For 6 crystals that contain germanium, mean nearest-neighbour distance and density were computed with the unnamed plane-wave code at the r2SCAN level and are collected below. Mean atomic masses follow directly from the chemical formulae and were not computed.

\begin{tabular}{lrrrr}
\hline
crystal & structure & mean nearest-neighbour distance (Å) & density (g/cm³) & mean atomic mass (u) \\
\hline
CuAg3Ge4P4S4 & R3m & 2.26 & 4.64 & 58.11 \\
Ge3Sb4 & P6\_3/m & 2.70 & 4.93 & 100.70 \\
ZnGeN2 & Ima2 & 1.85 & 5.14 & 41.51 \\
HfTiSiGeO8 & Pm & 1.88 & 6.31 & 37.92 \\
SrCuGe3 & Fmm2 & 2.64 & 6.14 & 73.81 \\
SiGe2SnO8 & Cmmm & 1.85 & 6.08 & 35.00 \\
\hline
\end{tabular}

Crystals with a larger mean nearest-neighbour distance tend to have a higher mean atomic mass as well. This does not hold for HfTiSiGeO8 and ZnGeN2: HfTiSiGeO8 has the larger mean nearest-neighbour distance (1.88 Å against 1.85 Å), but its mean atomic mass is lower (37.92 u against 41.51 u).